### Calculated lattice parameter a and density of crystals of space group P-6 that contain oxygen

Calculations with PBE in VASP 6.6.1 gave the lattice parameter a and density of 10 crystals of space group P-6 that contain oxygen. The table shows the results. The mean atomic mass is set by the formula of each crystal. The calculations do not affect it.

```
crystal    mean atomic mass (u)   a (Å)  density (g/cm³)
HfWO2                      98.6  4.9348           13.603
ZrTi5O6                    35.5  5.0817            5.379
ZrCrO2                     43.8  5.1479            6.237
Zr5TiO6                    50.0  5.2687            6.583
TiWO2                      65.9  4.8288            9.853
ZrMoO2                     54.8  4.9919            7.508
CrWO2                      67.0  4.8510           10.056
BaSrH3NO6                  28.2  6.8947            3.674
ZrWO2                      76.8  4.9501           10.530
ZrNbO2                     54.0  5.1002            7.231
```

BaSrH3NO6 has the largest lattice parameter a in the table, 6.8947 Å. TiWO2 has the smallest, 4.8288 Å. There is an inverse trend between the mean atomic mass and the lattice parameter a. Crystals with a higher mean atomic mass mostly show a smaller lattice parameter a. HfWO2 and TiWO2 go against this trend. HfWO2 has the higher mean atomic mass of the two, 98.6 u against 65.9 u. Yet its lattice parameter a is larger: 4.9348 Å against 4.8288 Å.